Crystals that contain magnesium and their calculated phonon-limited electron mobility at 300 K, density and band gap

The following table gives phonon-limited electron mobility at 300 K, density and band gap for 6 crystals that contain magnesium. The values were obtained from r2SCAN calculations performed with VASP. Mobilities combine HSE06 bands (VASP) with GGA electron–phonon couplings (Quantum ESPRESSO).

| crystal | structure | electron mobility at 300 K (cm²/(V s)) | density (g/cm³) | band gap (eV) |
|---|---|---|---|---|
| MgO | NiAs type | 292 | 3.57 | 5.377 |
| MgCdS2 | P-4m2 | 248 | 3.48 | 2.630 |
| LiMgP | half-Heusler | 271 | 1.93 | 1.904 |
| Mg3SbN | Pm-3m | 425 | 4.24 | 1.202 |
| MgZrInIr | F-43m | 42 | 9.77 | 0.880 |
| MgSnPbS3 | P3m1 | 79 | 5.38 | 0.348 |

Band gap and density broadly run against each other in this set, with a larger band gap usually matched by a lower density. MgO and LiMgP run against this tendency. The band gap of MgO is larger (5.377 eV against 1.904 eV), yet its density is higher (3.57 g/cm³ against 1.93 g/cm³).